Table of maximum atomic spin moment, volume per atom and formation energy for crystals of space group R-3

The table below lists the maximum atomic spin moment, volume per atom and formation energy of 11 crystals of space group R-3, calculated with PBE+U in VASP 6.6.1. The column with the mean atomic mass was not calculated in the simulations but taken from the formula of each crystal. Keep in mind that these results do not show whether every crystal here can actually be made, and some are known only from calculations.

| crystal | max. spin moment of an atom (μB) | mean atomic mass (u) | volume per atom (Å³) | formation energy (eV/atom) |
|---|---|---|---|---|
| NiPt3O4 | 1.76 | 88.49 | 11.8 | -0.70 |
| NiAuF3 | 1.83 | 62.53 | 14.1 | -1.55 |
| Mn3TeO6 | 4.62 | 38.84 | 12.6 | -1.92 |
| Cr8TlO13 | 2.92 | 37.65 | 11.4 | -2.14 |
| V4Fe3AgO12 | 3.70 | 33.56 | 10.5 | -1.96 |
| Mn4ZnFe3O12 | 4.70 | 32.23 | 10.5 | -1.68 |
| CaMn4Fe3O12 | 4.26 | 30.97 | 10.5 | -1.91 |
| KNbV2O8 | 0.00 | 30.16 | 17.3 | -2.57 |
| Ba2NiB6O12 | 1.82 | 28.10 | 11.8 | -2.88 |
| CaCoC2O6 | 2.75 | 21.90 | 11.1 | -2.19 |
| CaCrB2O6 | 2.17 | 20.97 | 10.5 | -2.77 |

- The formation energy ranges from -2.88 eV/atom for Ba2NiB6O12 to -0.70 eV/atom for NiPt3O4.
- In most cases, the crystals whose formation energy is higher are also those whose mean atomic mass is higher.
- CaMn4Fe3O12 and Cr8TlO13 go against this tendency. The formation energy is -1.91 eV/atom for CaMn4Fe3O12 and -2.14 eV/atom for Cr8TlO13, so it is higher for CaMn4Fe3O12, but the mean atomic mass of CaMn4Fe3O12 is lower: 30.97 u compared with 37.65 u.